### Table of change in volume per atom and maximum gap near the Fermi level for point defects in crystals that contain indium

Listed here are change in volume per atom and maximum gap near the Fermi level for 12 point defects in crystals that contain indium. The values were obtained from calculations with PBEsol in VASP.

\begin{tabular}{lrrrr}
\hline
crystal & crystal structure & defect & change in volume (\%) & max. gap near the Fermi level (eV) \\
\hline
In2AsP & R3m & Ru-doped, cell of 28 atoms & -1.8 & 0.3 \\
AlGaIn2O6 & P-6m2 & 25\% Mg & -1.6 & 1.6 \\
InAlSb2 & P3m1 & 11.1\% Zn & -1.5 & 0.5 \\
GaInP2 & P3m1 & 25\% Cd & -0.7 & 0.7 \\
NbInC2 & P6\_3mc & N-doped, cell of 32 atoms & -0.6 & 0.5 \\
YSc2InN4 & I4/mmm & O-doped, cell of 32 atoms & -0.2 & 0.6 \\
SrLiIn3P4 & P-43m & 16.7\% Cd & 0.0 & 0.3 \\
ScAlInN3 & P3m1 & 8.33\% O & 0.0 & 1.8 \\
In2O3 & R-3c & Cd-doped, cell of 30 atoms & 0.7 & 0.8 \\
Al2GaIn3N6 & Cm & Ge-doped, cell of 36 atoms & 1.0 & 0.7 \\
InAlN2 & R-3m & 25\% Sn & 2.1 & 0.4 \\
Al2Ga3InN6 & P3m1 & Ge-doped, cell of 36 atoms & 4.1 & 0.5 \\
\hline
\end{tabular}

No clear relation between the change in volume per atom and the maximum gap near the Fermi level is seen in this table.